## Crystals of space group I4_1/amd that contain oxygen: computed elastic constant C11, birefringence and Young's modulus

The calculations covered 6 crystals of space group I4_1/amd that contain oxygen. They were done in Quantum ESPRESSO with PBEsol. The table records the elastic constant C11, birefringence and Young's modulus for each.

| crystal | C11 (GPa) | birefringence, extraordinary less ordinary index | Young's modulus (GPa) |
|---|---|---|---|
| TiO2 | 356.9 | -0.1117 | 158.15 |
| ScPO4 | 288.1 | 0.1401 | 216.23 |
| HfO2 | 370.3 | -0.0206 | 133.73 |
| HfSiO4 | 433.4 | 0.0603 | 282.92 |
| ZrSiO4 | 404.5 | 0.0560 | 264.29 |
| LiInO2 | 215.7 | -0.0119 | 144.96 |

Of all the crystals, ScPO4 reached the highest birefringence: 0.1401. TiO2 had the lowest birefringence: -0.1117. A higher Young's modulus generally went with a higher birefringence. This was a tendency, not a strict rule. Compare TiO2 with HfO2. The Young's modulus of TiO2 was 158.15 GPa, that of HfO2 was 133.73 GPa. The birefringence came to -0.1117 and -0.0206. So the birefringence of TiO2 was lower, against the tendency.